This table collects 15 crystals of four elements together with their birefringence and electronic permittivity. The values come from calculations with PBEsol, run in the unnamed code.

```
crystal	structure	birefringence, extraordinary less ordinary index	electronic relative permittivity
CuCSN	R3m	0.5785	5.1
Ba2HfTiO6	Fm-3m	0.0000	5.6
K2TaNbO6	Fm-3m	0.0000	5.9
Ba2ZrTiO6	Fm-3m	0.0000	5.7
BaSrHf2O6	R3m	-0.0007	4.6
K2TaNbO6	P4/mmm	-0.0047	5.9
Sc2AlGaN4	I-4	-0.0229	6.2
YScNb2O8	I-4	-0.0912	5.3
LuScB2O6	R-3	-0.0956	3.7
Na3LiC2O6	P-6m2	-0.1546	2.3
NaLiCO3	P6_3/mmc	-0.1633	2.3
NaLi3C2O6	P-3m1	-0.1720	2.4
CaMgC2O6	R-3	-0.1884	2.8
CaZnC2O6	R-3	-0.2229	3.1
CaCdC2O6	R-3	-0.2267	3.1
```

There is a tendency here: a higher birefringence usually goes along with a higher electronic permittivity. The trend is not followed by CuCSN and Sc2AlGaN4. The birefringence of CuCSN is higher (0.5785, against -0.0229 for Sc2AlGaN4), while the electronic permittivity of CuCSN, at 5.1, is lower than the 6.2 of Sc2AlGaN4. Likewise, Na3LiC2O6 has a higher birefringence than CaZnC2O6 (-0.1546 and -0.2229), and still its electronic permittivity (2.3) is lower than that of CaZnC2O6 (3.1). Averaged over the 3 crystals that contain sodium, the electronic permittivity is 2.3. Over all the others, it is 4.8.